### Results for films that contain gallium: electron affinity, ionisation energy and minimum direct gap

We calculate electron affinity, ionisation energy and minimum direct gap for 15 films that contain gallium with PBE+D4, using CP2K 2026.2, and list them below. The geometries are those relaxed beforehand with PBE.

\begin{tabular}{lrrrrr}
\hline
crystal & crystal structure & film & electron affinity (eV) & ionisation energy (eV) & minimum direct gap (eV) \\
\hline
AlGaO3(001) & C2/m & 11.2 Å & 5.8 & 7.131 & 1.4 \\
Al4GaP5(11-20) & R3m & 5.8 Å & 5.3 & 5.730 & 0.5 \\
Ga2O3(100) & C2/m & 18.2 Å & 5.2 & 7.124 & 2.0 \\
AlGa4P5(100) & Imm2 & 5.8 Å & 5.1 & 5.618 & 0.8 \\
Ga5As2P3(100) & I-4m2 & 5.9 Å & 4.9 & 5.242 & 0.8 \\
GaBPN(11-20) & R3m & 4.8 Å & 4.7 & 5.227 & 0.5 \\
GaCuAsBr(11-20) & R3m & 6.1 Å & 4.3 & 5.255 & 1.1 \\
GaInAsP(11-20) & R3m & 10.3 Å & 4.1 & 5.077 & 0.9 \\
AlGaPN(11-20) & R3m & 7.0 Å & 4.1 & 4.810 & 0.7 \\
Ga2InAsP2(100) & Imm2 & 8.1 Å & 3.9 & 5.193 & 1.4 \\
AlGa3SbAs3(11-20) & P3m1 & 8.3 Å & 3.8 & 4.947 & 1.4 \\
Ga2SbP(11-20) & R3m & 4.1 Å & 3.8 & 5.193 & 1.6 \\
GaCuAsCl(010) & Cc & 7.9 Å & 3.6 & 4.804 & 1.3 \\
AlGa2As3(11-20) & P3m1 & 4.1 Å & 3.5 & 5.232 & 1.8 \\
CsRbGa2S4(100) & C2 & 10.6 Å & 2.5 & 4.861 & 2.3 \\
\hline
\end{tabular}

Sorting by ionisation energy roughly sorts by electron affinity too: the higher the ionisation energy, the larger the electron affinity, on the whole. Exceptions exist, among them AlGa2As3(11-20) and AlGaPN(11-20). The ionisation energy of AlGa2As3(11-20) is higher (5.232 eV versus 4.810 eV), while its electron affinity is smaller (3.5 eV versus 4.1 eV).